# Calculated distance to the site's neighbours and maximum gap near the Fermi level of bismuth-doped crystals

I calculated distance to the site's neighbours and maximum gap near the Fermi level for 9 bismuth-doped crystals with r2SCAN+rVV10, using the unnamed plane-wave code. The results are collected in the table below.

```
crystal    crystal structure                      defect  mean distance to neighbours (Å)  max. gap near the Fermi level (eV)
SnSb2Te4                R-3m  Bi-doped, cell of 28 atoms                            3.153                                 0.3
Ge4TeSe2S                 Pm  Bi-doped, cell of 32 atoms                            2.797                                 0.3
Pb7Se2S5                 P-1  Bi-doped, cell of 28 atoms                            2.898                                 0.5
GeSe2                  I-42d  Bi-doped, cell of 48 atoms                            2.718                                 0.7
Ge3SnSe3S                 Pm  Bi-doped, cell of 32 atoms                            2.780                                 0.8
In2O3                   R-3c  Bi-doped, cell of 40 atoms                            2.328                                 1.3
TaNO                    C2/m  Bi-doped, cell of 48 atoms                            2.186                                 1.7
SiS2                    Ibam  Bi-doped, cell of 48 atoms                            2.587                                 2.4
LaAlO3                  R-3c  Bi-doped, cell of 40 atoms                            2.221                                 3.2
```

Of all the crystals, Bi-doped SnSb2Te4 has the largest distance to the site's neighbours, at 3.153 Å, and Bi-doped TaNO has the smallest, at 2.186 Å. In most cases a larger maximum gap near the Fermi level goes along with a smaller distance to the site's neighbours.

An exception is Bi-doped Pb7Se2S5: its maximum gap near the Fermi level (0.5 eV) is larger than that of Bi-doped Ge4TeSe2S (0.3 eV), yet its distance to the site's neighbours (2.898 Å) is larger than that of Bi-doped Ge4TeSe2S (2.797 Å). I separated the 3 crystals that contain oxygen from the rest. Their mean distance to the site's neighbours is 2.245 Å, that of the rest 2.822 Å.